# Point defects in crystals that contain silicon: density of states near the Fermi level and defect formation energy

The table lists density of states near the Fermi level and defect formation energy for 9 point defects in crystals that contain silicon. All values were calculated with PBE in VASP.

```
crystal   crystal structure                                                           defect  DOS within 0.4 eV of the Fermi level (states/eV per atom)  defect formation energy (eV)
WMoSi3Ge             P2_1/m  Si vacancy (next to 2 Ge, 2 Mo, 3 Si and 3 W), cell of 23 atoms                                                      0.382                           2.4
Ti3IrSi4                 Pm                       Ti vacancy (site 1 of 3), cell of 31 atoms                                                      0.559                           1.9
WSi2                 I4/mmm                                 N interstitial, cell of 28 atoms                                                      0.162                           2.9
TiWSi2                 Imm2                                 O interstitial, cell of 33 atoms                                                      0.496                          −0.6
W3Si4Ge2               Fmm2                                     Ge vacancy, cell of 26 atoms                                                      0.344                           1.7
TiNiSi2              P4/mmm                              Ni-on-Si antisite, cell of 32 atoms                                                      0.548                          −0.7
W2SiGe                 Pmm2              W vacancy (next to 2 Ge and 4 Si), cell of 31 atoms                                                      0.465                           1.9
W4Si7Ge                Amm2                       Si vacancy (site 1 of 5), cell of 23 atoms                                                      0.335                           2.3
W3MoSi8                Cmmm                        W vacancy (site 1 of 2), cell of 35 atoms                                                      0.136                           3.1
```

- Sorted by density of states near the Fermi level, the crystals show a mostly falling defect formation energy. A crystal with a higher density of states near the Fermi level usually has a lower defect formation energy.
- Compare the Ti vacancy in Ti3IrSi4 and the O interstitial in TiWSi2. For the Ti vacancy in Ti3IrSi4, the density of states near the Fermi level is 0.559 states/eV per atom, for the O interstitial in TiWSi2 it is 0.496 states/eV per atom. So the density of states near the Fermi level of the Ti vacancy in Ti3IrSi4 is higher. But the defect formation energy of the Ti vacancy in Ti3IrSi4, 1.9 eV, is higher than that of the O interstitial in TiWSi2, −0.6 eV.
- The defect formation energy is highest for the W vacancy in W3MoSi8 (3.1 eV) and lowest for the Ni-on-Si antisite in TiNiSi2 (−0.7 eV).
- Of the crystals in the table, 3 contain titanium. Mean defect formation energy of this group: 0.2 eV. Mean defect formation energy of the others: 2.4 eV.

All defects are neutral. Energies refer to exchange of atoms with the pure elements.